Minimum direct gap and mean nearest-neighbour distance of crystals that contain silicon

Calculations with TPSS, run in VASP 6.6.1, supplied the minimum direct gap and mean nearest-neighbour distance of the 10 crystals that contain silicon collected in the table below.

| crystal | structure | minimum direct gap (eV) | mean nearest-neighbour distance (Å) |
|---|---|---|---|
| In2Si2O7 | C2/m | 2.942 | 1.730 |
| SiC | P6_3mc | 3.080 | 1.889 |
| FeSi | P2_13 | 0.231 | 2.265 |
| MgSiAs2 | Pna2_1 | 1.707 | 2.425 |
| Si3N4 | I-43d | 4.297 | 1.750 |
| Si3Ge | R3m | 1.214 | 2.373 |
| Si2Ge | C2/m | 1.114 | 2.375 |
| SiGe3 | R3m | 0.333 | 2.437 |
| SiSn | wurtzite | 0.202 | 2.618 |
| Si2GeSnO8 | Imm2 | 2.673 | 1.810 |

Of all the crystals listed, SiSn has the largest mean nearest-neighbour distance, namely 2.618 Å, and In2Si2O7 the smallest, namely 1.730 Å. The minimum direct gap and the mean nearest-neighbour distance tend to pull in opposite directions: where the minimum direct gap is larger, the mean nearest-neighbour distance is usually smaller. The trend does not always hold. MgSiAs2 has a larger minimum direct gap than FeSi (1.707 eV against 0.231 eV), yet its mean nearest-neighbour distance is larger: 2.425 Å compared with 2.265 Å.